Computed density, band gap and mean nearest-neighbour distance across crystals with the cubic perovskite structure

This page gives calculated density, band gap and mean nearest-neighbour distance for 17 crystals with the cubic perovskite structure. The calculations were done in GPAW at the r2SCAN level. The mean atomic mass in the table comes straight from the formula, not from the calculations.

```
crystal,density (g/cm³),band gap (eV),mean nearest-neighbour distance (Å),mean atomic mass (u)
BaMoO3,7.07,0.0,2.1892,56.3
CaLiBr3,2.65,3.7,3.0548,57.3
RbSnF3,4.21,1.8,2.5376,52.2
RbCdBr3,4.36,1.4,2.9794,87.5
CsCaBr3,3.67,5.2,3.0935,82.5
NaCdCl3,2.92,2.6,2.7935,48.4
ZnInH3,5.41,0.0,2.0742,36.6
CaTiO3,3.93,2.3,2.0898,27.2
KHgBr3,4.62,0.0,3.0137,95.9
LaScO3,5.80,3.3,2.1926,46.4
TiPbS3,5.41,0.0,2.5767,70.2
KCdI3,4.22,0.2,3.2147,106.4
CsSrH3,3.23,3.3,2.6330,44.7
CsBaH3,3.23,2.5,2.8151,54.7
CsCaF3,4.13,8.0,2.4483,46.0
HfPbS3,6.60,1.0,2.6797,96.4
CsCaH3,2.99,3.7,2.4936,35.2
```

The mean nearest-neighbour distance ranges from 2.0742 Å for ZnInH3 up to 3.2147 Å for KCdI3. On the whole, the mean atomic mass and the mean nearest-neighbour distance go up together: a higher mean atomic mass tends to come with a larger mean nearest-neighbour distance. BaMoO3 and CsSrH3 go the other way. Although the mean atomic mass of BaMoO3 (56.3 u) is higher than that of CsSrH3 (44.7 u), the mean nearest-neighbour distance of BaMoO3 (2.1892 Å) is smaller than that of CsSrH3 (2.6330 Å). Down the group, the mean nearest-neighbour distance climbs step by step: CsCaH3 2.4936 Å, CsSrH3 2.6330 Å, CsBaH3 2.8151 Å.